The Young's modulus and elastic constant C33 in the following table are calculated values. They were obtained with SevenNet-0 in SevenNet 0.13.0 for 12 crystals that contain carbon.

```
crystal,structure,Young's modulus (GPa),C33 (GPa)
Rb2PtC2,P-3m1,30.85,198.80
In2CS,R3m,75.00,103.83
Si7C,P-4m2,109.31,159.59
Ti4Fe2CN,P-3m1,176.69,224.92
Hf2CO,P-3m1,186.91,282.91
Nb2Cr2CN,P4mm,198.50,337.12
ErVC2,R-3m,221.43,356.57
Si3Sn2C5,P3m1,244.16,343.28
Zr4CrC2N3,I4/mmm,282.42,430.66
Ti3Al3C5,P6_3/mmc,292.92,322.06
Ta4NbC5,R-3m,339.66,425.96
Ti4CN2,I4/mmm,402.13,510.90
```

As a tendency, a crystal with a higher Young's modulus also has a higher elastic constant C33. Ti3Al3C5 and ErVC2 go against this tendency. The Young's modulus is 292.92 GPa for Ti3Al3C5 and 221.43 GPa for ErVC2, so it is higher for Ti3Al3C5, but the elastic constant C33 of Ti3Al3C5 is lower: 322.06 GPa compared with 356.57 GPa. Of all crystals in the table, Ti4CN2 has the highest elastic constant C33 (510.90 GPa), and In2CS has the lowest elastic constant C33 (103.83 GPa).